**Bulk modulus, maximum zone-centre phonon frequency without LO shift and volume per atom of crystals of four elements**

The data set covers 14 crystals of four elements. For each of them it gives the bulk modulus, maximum zone-centre phonon frequency without LO shift and volume per atom, calculated with PET-OMat-S+D3(BJ) using UPET.

| crystal | structure | bulk modulus (GPa) | max. phonon at Γ, no LO shift (cm⁻¹) | volume per atom (Å³) |
|---|---|---|---|---|
| Bi3SbTe5Se | Pm | 36.20 | 157.1 | 32.406 |
| BiSb5Te6Se3 | Cm | 26.75 | 175.5 | 30.344 |
| Cs6ZnSnTe6 | Cm | 11.55 | 191.4 | 47.928 |
| ZrHfNi2Sn2 | R3m | 135.73 | 236.3 | 18.504 |
| Ga3TlGe4Te4 | Cm | 31.76 | 275.8 | 28.609 |
| Ag2BiPS4 | C2/m | 73.48 | 283.1 | 19.190 |
| Ga4TeSe2S | P2/m | 30.17 | 306.2 | 25.174 |
| Cs4CdAsP | R3m | 13.02 | 324.5 | 45.818 |
| MgCdSn2P4 | I-4 | 60.97 | 370.8 | 24.884 |
| Al4SbAsP2 | Pm | 72.39 | 422.9 | 22.915 |
| ZnCdNCl | P3m1 | 47.21 | 591.4 | 19.962 |
| Zn2GeSnN4 | Pc | 153.97 | 702.8 | 12.515 |
| GaInCu2O4 | R-3m | 136.83 | 710.6 | 12.500 |
| Y2VInO7 | Cm | 98.69 | 910.7 | 15.656 |

Across the table, a lower maximum zone-centre phonon frequency without LO shift is mostly found in crystals whose volume per atom is larger. One exception is Cs4CdAsP: its volume per atom is larger than that of ZrHfNi2Sn2 (45.818 Å³ against 18.504 Å³), yet its maximum zone-centre phonon frequency without LO shift is higher, at 324.5 cm⁻¹ against 236.3 cm⁻¹. Of all entries, Y2VInO7 has the highest maximum zone-centre phonon frequency without LO shift (910.7 cm⁻¹) and Bi3SbTe5Se the lowest (157.1 cm⁻¹). Of the entries, 5 contain tellurium. Their mean maximum zone-centre phonon frequency without LO shift is 221.2 cm⁻¹, while the remaining crystals average 505.9 cm⁻¹.